The values in the table were not taken from experiment but calculated with SevenNet-0 in SevenNet 0.13.0: they gave the mean nearest-neighbour distance and formation energy of 8 crystals of space group Immm that contain boron.

```
crystal   mean nearest-neighbour distance (Å)  formation energy (eV/atom)
YZrB4                                   2.109                      −0.779
ScHfB4                                  2.046                      −0.954
TiNbB4                                  1.988                      −0.936
Fe2MoB4                                 1.938                      −0.448
YSc2B2N5                                1.883                      −0.542
CrMo2B12                                1.876                      −0.245
Cr2MoB12                                1.836                      −0.285
CrB4                                    1.806                      −0.367
```

As a rule, though not without exceptions, the crystals with the larger mean nearest-neighbour distance were those with the lower formation energy. Comparing CrMo2B12 with CrB4 gave a counterexample. The mean nearest-neighbour distance of CrMo2B12, 1.876 Å, was larger than that of CrB4, 1.806 Å, whereas its formation energy, −0.245 eV/atom, was higher than the −0.367 eV/atom found for CrB4.

The crystals YSc2B2N5 and CrMo2B12 had nearly the same mean nearest-neighbour distance, 1.883 Å and 1.876 Å, but clearly different formation energies, −0.542 eV/atom and −0.245 eV/atom. At one end of the range stood YZrB4, with a mean nearest-neighbour distance of 2.109 Å, the largest mean nearest-neighbour distance in the table. At the other end stood CrB4, with 1.806 Å.